Listed below are 10 point defects in crystals that contain aluminium with their gap between filled and empty levels and defect formation energy. All values were computed with r2SCAN+rVV10 using the unnamed code.

| crystal | crystal structure | defect | gap between filled and empty levels (eV) | defect formation energy (eV) |
|---|---|---|---|---|
| Al4Ga3AsP6 | R3m | Cu interstitial, cell of 57 atoms | 0.000 | 2.057 |
| Al4In3As7 | R3m | H interstitial, cell of 43 atoms | 0.000 | 1.621 |
| Sr6AlGaN6 | P-6 | H interstitial, cell of 29 atoms | 0.000 | 0.021 |
| GaAlP2 | R3m | Al-on-P antisite (next to 3 Ga and 1 P), cell of 28 atoms | 0.028 | 2.203 |
| Al3Ga5N8 | P3m1 | Ga vacancy (site 5 of 5), cell of 47 atoms | 0.430 | 7.580 |
| Al2In3As5 | R3m | In-on-Al antisite (site 1 of 2), cell of 40 atoms | 0.750 | 0.366 |
| AlIn2As2P | Imm2 | As-on-Al antisite, cell of 30 atoms | 0.862 | 2.549 |
| AlIn3N4 | P-43m | Al-on-In antisite, cell of 32 atoms | 0.902 | −2.670 |
| Al3InP4 | I-42m | In-on-Al antisite (site 2 of 2), cell of 32 atoms | 1.878 | 0.939 |
| Y2ScAlO6 | R3 | Sc-on-Y antisite (site 2 of 2), cell of 40 atoms | 4.952 | 0.559 |

Within this set, the defect formation energy gives no useful indication of the gap between filled and empty levels. Within the table, the 4 crystals that contain gallium show a mean gap between filled and empty levels of 0.115 eV, compared with 1.557 eV for those that do not.

Each defect is neutral, and its energy counts the exchanged atoms against the pure elements.